## Density of states near the Fermi level and work function: results for films with (10-10) faces that contain hafnium

For 7 films with (10-10) faces that contain hafnium, we calculated density of states near the Fermi level and work function with PBEsol in GPAW 26.7.0. The results are in the table.

| crystal | crystal structure | film | DOS within 0.2 eV of the Fermi level (states/eV per atom) | work function (eV) |
|---|---|---|---|---|
| Hf3Ta(10-10) | – | 11 Å, Ta at the surface | 1.465 | 4.79 |
| Hf3W(10-10) | – | 11 Å, W at the surface | 1.391 | 4.72 |
| Hf(10-10) | – | 11 Å, Hf at the surface | 1.264 | 3.98 |
| HfMnGe(10-10) | P-62m | 17.0 Å | 0.891 | 3.84 |
| HfTi2N3(10-10) | P-3m1 | 7.9 Å | 0.508 | 4.09 |
| Hf2TiC3(10-10) | P-3m1 | 11.1 Å | 0.449 | 3.63 |
| Hf2TiN3(10-10) | P-3m1 | 5.4 Å | 0.433 | 3.97 |

Across the table, the density of states near the Fermi level ranges from 0.433 states/eV per atom for Hf2TiN3(10-10) to 1.465 states/eV per atom for Hf3Ta(10-10). Crystals with a higher density of states near the Fermi level mostly have a larger work function as well. Not all crystals follow this. Hf(10-10) has a higher density of states near the Fermi level than HfTi2N3(10-10), 1.264 states/eV per atom against 0.508 states/eV per atom. Its work function, 3.98 eV, is still smaller than the 4.09 eV of HfTi2N3(10-10). Of the crystals, 3 contain titanium. Their mean density of states near the Fermi level is 0.463 states/eV per atom, against 1.253 states/eV per atom for the others.